Calculations with PBEsol in VASP gave the lattice parameter c and electronic permittivity of 9 crystals of space group P312 that contain oxygen, which are listed in the table.

| crystal | c (Å) | electronic relative permittivity |
|---|---|---|
| GaBiTeO6 | 4.990 | 5.17 |
| CaMoSnO6 | 4.932 | 4.93 |
| CaZrMoO6 | 4.904 | 4.90 |
| SrMoSnO6 | 5.252 | 4.59 |
| PbSbAsO6 | 5.410 | 4.57 |
| CaBiAsO6 | 5.018 | 4.38 |
| BaBiAsO6 | 5.726 | 4.23 |
| SrBiAsO6 | 5.360 | 4.23 |
| BaTaSbO6 | 5.691 | 3.83 |

Across the table, the electronic permittivity ranged from 3.83 for BaTaSbO6 to 5.17 for GaBiTeO6. Crystals with a higher electronic permittivity mostly had a smaller lattice parameter c.

GaBiTeO6 and CaZrMoO6 went against this tendency. GaBiTeO6 had the higher electronic permittivity (5.17 against 4.90), yet its lattice parameter c (4.990 Å) was larger than that of CaZrMoO6 (4.904 Å). The mean electronic permittivity was 4.81 for the 3 crystals that contain molybdenum and 4.40 for all other entries.